## Results for crystals that contain molybdenum: density and mean nearest-neighbour distance

Calculations with revPBE in GPAW yield the density and mean nearest-neighbour distance of 10 crystals that contain molybdenum, which the table collects. The mean atomic mass is not a result of the calculations but follows directly from the formula.

```
crystal,density (g/cm³),mean nearest-neighbour distance (Å),mean atomic mass (u)
TiTaMo2 (Heusler),10.534,2.782,105.2
AlPtMo6 (Pm-3),10.566,2.544,99.7
HfMoC (P3m1),11.011,2.196,95.5
AlRu2Mo (Heusler),9.338,2.658,81.3
MoGe2 (I4/mmm),8.598,2.702,80.4
Nb3Al2Mo3 (R32),7.788,2.619,77.6
TaMoCN (P3m1),11.818,2.188,75.7
W2MoSi6 (C222),8.484,2.582,70.2
NiMoSi (half-Heusler),6.801,2.438,60.9
MoSi2 (I4/mmm),6.128,2.615,50.7
```

- The mean atomic mass and the density mostly rise together: crystals with a higher mean atomic mass usually show a higher density.
- The tendency does not hold for TiTaMo2 and TaMoCN. Although TiTaMo2 has a higher mean atomic mass (105.2 u, compared with 75.7 u), its density is lower: 10.534 g/cm³ against 11.818 g/cm³.
- Although the atoms of TiTaMo2 are heavier, it is the less dense of the two because they take up more room: 16.58 Å³ per atom against 10.64 Å³ for TaMoCN.
- The density ranges from 6.128 g/cm³ for MoSi2 to 11.818 g/cm³ for TaMoCN.